Crystals of space group P-43m that contain selenium and their lattice thermal conductivity at 300 K, mean nearest-neighbour distance and band gap

For 11 crystals of space group P-43m that contain selenium I have computed the lattice thermal conductivity at 300 K, mean nearest-neighbour distance and band gap with r2SCAN, using VASP 6.6.1. The results are collected in the table below. Note that only the mean atomic mass is not calculated here: it is determined by the formula.

```
crystal   lattice thermal conductivity at 300 K (W/(m K))  mean atomic mass (u)  mean nearest-neighbour distance (Å)  band gap (eV)
Cd4Te3Se                                             4.80                113.93                                 2.75          1.013
Be3CdSe4                                            14.28                 56.92                                 2.32          3.211
Mg3CdSe4                                             9.34                 62.65                                 2.58          2.613
Mg3ZnSe4                                            16.11                 56.77                                 2.51          2.805
Cd4TeSe3                                             5.38                101.77                                 2.69          0.936
BeCd3Se4                                             5.75                 82.77                                 2.42          1.623
Zn4SeS3                                             20.05                 54.58                                 2.35          2.407
MgCd3Se4                                             5.92                 84.68                                 2.61          1.562
Mg3BeSe4                                            20.95                 49.73                                 2.39          3.376
Cd4Se3S                                              8.40                 89.83                                 2.60          1.119
MgBe3Se4                                            30.07                 45.90                                 2.30          3.246
```

I find that mean atomic mass and mean nearest-neighbour distance tend to rise together: where the mean atomic mass is higher, the mean nearest-neighbour distance is usually larger as well. I note an exception in Be3CdSe4 and Mg3BeSe4. Although Be3CdSe4 has a higher mean atomic mass (56.92 u) than Mg3BeSe4 (49.73 u), its mean nearest-neighbour distance of 2.32 Å is smaller than the 2.39 Å found for Mg3BeSe4. The largest mean nearest-neighbour distance in the table belongs to Cd4Te3Se and the smallest to MgBe3Se4.